## Calculated minimum direct gaps of crystals that contain copper

In the table, calculated values of the minimum direct gaps are given for 9 crystals that contain copper. The calculations were performed with VASP 6.6.1 at the PBEsol+U level. The crystal structures had been relaxed beforehand with PBE. The mean atomic mass is not a result of the calculations but follows directly from the chemical formula.

```
crystal             minimum direct gap (eV)  mean atomic mass (u)
GaCuO2 (Pna2_1)                       0.327                    41
CuInS2 (I-42d)                        0.396                    61
GaCuSe2 (I-42d)                       0.514                    73
Cu2O (Pn-3m)                          0.676                    48
CuBiS2 (Pnma)                         0.793                    84
Mn2InCuTe4 (I-42m)                    1.018                   100
CsCuAuCl3 (Ama2)                      1.430                    83
LiCuF2 (P4/mmm)                       1.861                    27
LaCuO2 (R-3m)                         3.019                    59
```

Among the crystals listed, the minimum direct gap is largest for LaCuO2, at 3.019 eV, and smallest for GaCuO2, at 0.327 eV. From the values obtained, no clear connection between the minimum direct gap and the mean atomic mass is found.